Change in volume per atom and density of states near the Fermi level of point defects in crystals that contain platinum

This entry records change in volume per atom and density of states near the Fermi level for 9 point defects in crystals that contain platinum. None of the values are measured: each comes from a revTPSS calculation in VASP.

```
crystal     crystal structure                      defect  change in volume (%)  DOS within 0.4 eV of the Fermi level (states/eV per atom)
Ni7Pt                   Fm-3m                    14.3% Au                  7.02                                                        1.3
PtRu2                     R32                    12.5% Ni                 -1.22                                                        1.1
SrPt2             cubic Laves  La-doped, cell of 24 atoms                 -0.09                                                        0.6
Hf2PtIrSi2             Pmc2_1  Au-doped, cell of 24 atoms                  0.55                                                        0.4
In2Pt            antifluorite                      25% Mg                 -1.43                                                        0.4
PtSi                     Pnma                      25% Sb                  9.43                                                        0.3
PdPt3Si2                 C222  Au-doped, cell of 24 atoms                  1.02                                                        0.3
Al6Cu2Pt                P-3m1                    16.7% Si                 -2.12                                                        0.3
Ni3PtSi4                   R3                      25% Al                  0.64                                                        0.3
```

No obvious pattern links the change in volume per atom of these crystals to their density of states near the Fermi level. The largest change in volume per atom in the table belongs to PtSi with 25% Sb (9.43 %), and the smallest to Al6Cu2Pt with 16.7% Si (-2.12 %).